Calculated change in volume per atom and distance to the site's neighbours are given for 10 point defects in crystals that contain tellurium. The calculations used r2SCAN+D3(BJ) and were run in VASP.

\begin{tabular}{lrrrr}
\hline
crystal & crystal structure & defect & change in volume (\%) & mean distance to neighbours (Å) \\
\hline
Cd6TeS5 & P3m1 & 16.7\% Li & -2.599 & 2.48 \\
W3MoTe4Se4 & Pm & 25\% Br & -2.414 & 2.61 \\
W3MoTe8 & Pmm2 & Br-doped, cell of 24 atoms & -0.532 & 2.62 \\
ZrHf2Te3Se3 & P3m1 & 8.33\% Cl & -0.888 & 2.67 \\
Hf4TeSe7 & P3m1 & 4.76\% Cl & -0.628 & 2.68 \\
Mo2Te3Se & Pm & 8.33\% Bi & -0.560 & 2.84 \\
Te & P3\_221 & 5.56\% Sb & -1.219 & 2.88 \\
TiTe2 & CdI2 type & In-doped, cell of 27 atoms & 2.810 & 2.92 \\
Bi3TeSe2 & P3m1 & 25\% Cl & 1.249 & 2.93 \\
BiSbTe2Se & P2/m & 25\% I & 3.164 & 3.24 \\
\hline
\end{tabular}

In this table the distance to the site's neighbours is largest for BiSbTe2Se with 25% I and smallest for Cd6TeS5 with 16.7% Li, with values of 3.24 Å and 2.48 Å. The change in volume per atom and the distance to the site's neighbours broadly rise together: a larger change in volume per atom usually comes with a larger distance to the site's neighbours. A counterexample is Br-doped W3MoTe8 against Te with 5.56% Sb: its change in volume per atom is larger (−0.532 % against −1.219 %), but its distance to the site's neighbours of 2.62 Å is smaller than the 2.88 Å of Te with 5.56% Sb.